## Minimum direct gaps of crystals of space group Pmm2 that contain oxygen

We start from a table of 16 crystals of space group Pmm2 that contain oxygen. The columns give the minimum direct gaps, which were obtained from LDA calculations run in GPAW 26.7.0. Before these calculations, the crystal structures had been relaxed with PBEsol. Unlike the other columns, the mean atomic mass was not calculated with the method above but worked out from the formula.

| crystal | mean atomic mass (u) | minimum direct gap (eV) |
|---|---|---|
| TiSnPb2O6 | 68 | 2.106 |
| Ba2NbBiO6 | 67 | 2.203 |
| NaLuHf2O6 | 65 | 3.452 |
| ScNbPb2O6 | 65 | 2.300 |
| Cs2TaNbO6 | 64 | 2.617 |
| RbYSO | 56 | 1.058 |
| ZrHfGe2O6 | 51 | 1.873 |
| Sr2LaNbO6 | 50 | 2.559 |
| Sr2HfTiO6 | 50 | 2.706 |
| Sr2ScTaO6 | 50 | 1.431 |
| ScTaGe2O6 | 47 | 2.217 |
| K2TaNbO6 | 45 | 1.989 |
| Na2TaNbO6 | 42 | 2.060 |
| Sr2ZrTiO6 | 41 | 2.843 |
| Li2TaNbO6 | 38 | 1.923 |
| ZrTiGe2O6 | 38 | 2.060 |

If we sort the crystals by mean atomic mass, the minimum direct gap values come out in no recognisable order. If we sort by minimum direct gap, NaLuHf2O6 comes out on top with 3.452 eV and RbYSO ends up last with 1.058 eV.